### Computed band gaps of crystals that contain antimony

For 7 crystals that contain antimony, the band gaps were calculated at the PBEsol level in FLEUR. The results are tabulated below. Before these calculations, all structures were relaxed with PBE+D3(BJ). The mean atomic mass was not a result of the calculations. It followed from the chemical formula.

```
crystal,structure,mean atomic mass (u),band gap (eV)
SbI3,R-3,126,1.95
BiSbS3,R3m,85,0.30
BiSbS3,C2/m,85,0.45
SbAsTe2S,R3m,97,0.32
BiSbS4,P-6m2,76,0.00
TaSbSe5,Pm,100,0.00
SbAsI6,R3,120,1.84
```

Averaged over the 4 crystals that contain sulfur, the band gap was 0.27 eV. For the rest it was 1.26 eV. A higher mean atomic mass mostly went together with a larger band gap. Against the tendency, TaSbSe5 shows a higher mean atomic mass than BiSbS3 (C2/m) (100 u vs. 85 u), while its band gap is smaller (0.00 eV vs. 0.45 eV).